### Films with (001) faces: computed minimum direct gap and electron affinity

We look at 10 films with (001) faces in this table. The minimum direct gap and electron affinity were calculated with HSE06, using VASP. We did not relax the structures with the same method. That step was done with PBEsol.

| crystal | crystal structure | film | minimum direct gap (eV) | electron affinity (eV) |
|---|---|---|---|---|
| KF(001) | rock salt | 21.3 Å | 6.738 | 0.817 |
| AlN(001) | rock salt | 10.1 Å | 4.321 | 1.259 |
| MgO(001) | – | 10 Å, Mg at the surface | 4.965 | 1.386 |
| ZrHfO4(001) | P2_1 | 10.5 Å | 3.315 | 1.421 |
| CaBr2(001) | Pnnm | 8.6 Å | 5.692 | 1.988 |
| ScN(001) | rock salt | 18.0 Å | 0.863 | 3.122 |
| SiGeSn(001) | C2/m | 10.6 Å, H-capped | 1.605 | 3.482 |
| AgCl(001) | – | 8 Å, Ag at the surface | 4.181 | 3.722 |
| LiGaO2(001) | I4_1/amd | 4.3 Å | 2.960 | 4.291 |
| Ge2SnO6(001) | C2/c | 10.6 Å | 2.875 | 5.657 |

Of all crystals here, KF(001) has the largest minimum direct gap: 6.738 eV. ScN(001) has the smallest minimum direct gap: 0.863 eV. Compare the minimum direct gap with the electron affinity. On the whole, a larger minimum direct gap comes with a smaller electron affinity. Take LiGaO2(001) and ScN(001). The minimum direct gap of LiGaO2(001) is larger, 2.960 eV against 0.863 eV. But its electron affinity is larger, 4.291 eV against 3.122 eV.